### Formation energy and mean nearest-neighbour distance of crystals that contain molybdenum from calculation

The formation energy and mean nearest-neighbour distance in this table belong to 12 crystals that contain molybdenum and result from calculations with AM05 in VASP. You do not need a calculation for the mean atomic mass, since the formula already gives it.

| crystal | formation energy (eV/atom) | mean nearest-neighbour distance (Å) | mean atomic mass (u) |
|---|---|---|---|
| Ti2MoSiC2 (P-6m2) | -0.7062 | 2.19 | 40.63 |
| MoSi2 (P6_222) | -0.6355 | 2.55 | 50.71 |
| MoN (WC type) | -0.4489 | 2.16 | 54.98 |
| Mo3Si5Ge (Cm) | -0.5824 | 2.59 | 55.66 |
| Mo2GeC (P6_3/mmc) | -0.1693 | 2.25 | 69.14 |
| TaVMoC2 (R3m) | -0.4181 | 2.10 | 70.37 |
| AlNiRuMo (P4mm) | -0.2998 | 2.53 | 70.67 |
| TaMoSi2Ge2 (I4_1md) | -0.4052 | 2.67 | 79.72 |
| TiMo3 (Pm-3n) | 0.0067 | 2.56 | 83.93 |
| TiRu2Mo (P4/mmm) | -0.2561 | 2.61 | 86.49 |
| NbMo3 (Pm-3n) | 0.1382 | 2.60 | 95.19 |
| TaMo3 (Pm-3n) | 0.0806 | 2.60 | 117.20 |

Of all entries, TaMoSi2Ge2 shows the largest mean nearest-neighbour distance (2.67 Å) and TaVMoC2 the smallest (2.10 Å). As the mean nearest-neighbour distance rises, the mean atomic mass tends to rise too.

The tendency breaks for MoSi2 and TaVMoC2. With 2.55 Å against 2.10 Å, the mean nearest-neighbour distance of MoSi2 is larger, yet its mean atomic mass (50.71 u) is lower than that of TaVMoC2 (70.37 u). Another exception appears for Mo3Si5Ge and AlNiRuMo. The mean nearest-neighbour distance of Mo3Si5Ge is larger than that of AlNiRuMo, at 2.59 Å versus 2.53 Å, but Mo3Si5Ge has a lower mean atomic mass: 55.66 u compared with 70.67 u. Mo3Si5Ge and TaMo3 have nearly the same mean nearest-neighbour distance (2.59 Å and 2.60 Å) but clearly different mean atomic masses: 55.66 u and 117.20 u.